Here we look at 11 crystals of space group I4_1/a. Their volume per atom, formation energy and band gap were calculated with PBEsol in VASP 6.6.1 and are given in the table.

```
crystal  volume per atom (Å³)  formation energy (eV/atom)  band gap (eV)
SrMoSe4                 28.63                     -0.7041          0.225
SrMoS4                  25.11                     -0.9298          0.706
LaNbS4                  23.99                     -1.3329          1.211
WAsSe4                  21.45                      0.0520          0.000
BaWO4                   16.45                     -2.7010          4.611
SrMoO4                  14.41                     -2.6421          3.694
NaTcO4                  13.74                     -1.7341          2.937
YTaO4                   12.11                     -3.3523          4.303
YVO4                    11.63                     -3.1030          2.720
ScNbO4                  10.75                     -3.1707          3.336
TiSnO4                  10.63                     -2.3401          2.107
```

As a rule of thumb for this table, the volume per atom is larger in crystals whose formation energy is higher. Not every pair fits. TiSnO4 has a formation energy of -2.3401 eV/atom and YTaO4 one of -3.3523 eV/atom, so the formation energy of TiSnO4 is higher, but the volume per atom of TiSnO4 is smaller: 10.63 Å³, compared with 12.11 Å³ for YTaO4. Replacing one element by heavier members of its group, SrMoO4 14.41 Å³, SrMoS4 25.11 Å³, SrMoSe4 28.63 Å³, raises the volume per atom each time. Averaged over the 7 crystals that contain oxygen, the volume per atom is 12.82 Å³. For the rest it is 24.79 Å³. The band gaps here come from PBEsol, which usually gives smaller values than those measured.